### Values of distance to the site's neighbours and change in volume per atom in point defects in crystals that contain indium

The table below lists the distance to the site's neighbours and change in volume per atom of 7 point defects in crystals that contain indium, all calculated with PBE+D3(BJ) in VASP.

| crystal | crystal structure | defect | mean distance to neighbours (Å) | change in volume (%) |
|---|---|---|---|---|
| GaIn3Te2Se2 | P3m1 | 8.33% Hg | 2.78 | -0.78 |
| In2BiSbTe6 | Cm | Cd-doped, cell of 30 atoms | 3.01 | -1.07 |
| AlGa4In3Se8 | P3m1 | 8.33% Hg | 2.70 | 0.20 |
| Ga6In6TeSe9S2 | P31m | Sb-doped, cell of 24 atoms | 2.76 | 0.91 |
| Al3InO6 | R3 | Ge-doped, cell of 40 atoms | 1.95 | 1.81 |
| GaIn3Se4 | P3m1 | 16.7% Pb | 2.95 | -0.92 |
| Ga3InTe2Se2 | P3m1 | Cl-doped, cell of 32 atoms | 2.60 | -0.07 |

The distance to the site's neighbours and the change in volume per atom mostly move in opposite directions here, with a larger distance to the site's neighbours usually meaning a smaller change in volume per atom. The tendency does not hold for Sb-doped Ga6In6TeSe9S2 and Cl-doped Ga3InTe2Se2. Although Sb-doped Ga6In6TeSe9S2 has a larger distance to the site's neighbours (2.76 Å against 2.60 Å), its change in volume per atom (0.91 %) is larger than that of Cl-doped Ga3InTe2Se2 (-0.07 %). With a distance to the site's neighbours of 2.78 Å, GaIn3Te2Se2 with 8.33% Hg is very close to Sb-doped Ga6In6TeSe9S2 at 2.76 Å. Even so, the change in volume per atom of GaIn3Te2Se2 with 8.33% Hg is -0.78 %, clearly apart from the 0.91 % of Sb-doped Ga6In6TeSe9S2. Of the crystals in the table, Cd-doped In2BiSbTe6 has the largest distance to the site's neighbours (3.01 Å) and Ge-doped Al3InO6 the smallest distance to the site's neighbours (1.95 Å).